## A table of surface energy and mean nearest-neighbour distance for films with (100) faces

This table gives calculated values of surface energy and mean nearest-neighbour distance for 10 films with (100) faces. The calculations were done with PET-MAD-S 1.6 in UPET 0.3.1.

| crystal | crystal structure | film | surface energy (J/m²) | mean nearest-neighbour distance (Å) |
|---|---|---|---|---|
| In(100) | I4/mmm | 10.1 Å | 0.40 | 3.21 |
| Al5Ag(100) | C2/m | 7.1 Å | 1.02 | 2.82 |
| Nb2Mo3(100) | C2/m | 6.5 Å | 2.96 | 2.60 |
| Al2CuAg(100) | Imm2 | 7.3 Å | 1.17 | 2.58 |
| Cu2Sb(100) | P4/nmm | 5.9 Å | 0.93 | 2.53 |
| Ga3SbAs2(100) | I-4m2 | 8.2 Å | 0.61 | 2.48 |
| TiSi(100) | Pnma | 9.8 Å | 2.66 | 2.45 |
| SrCa2F6(100) | I4/mmm | 3.9 Å | 0.64 | 2.26 |
| ZnSnN2(100) | Pca2_1 | 14.8 Å | 1.38 | 1.99 |
| MgF2(100) | rutile | 13.9 Å | 0.88 | 1.96 |

There is no clear link between the mean nearest-neighbour distance and the surface energy among these crystals.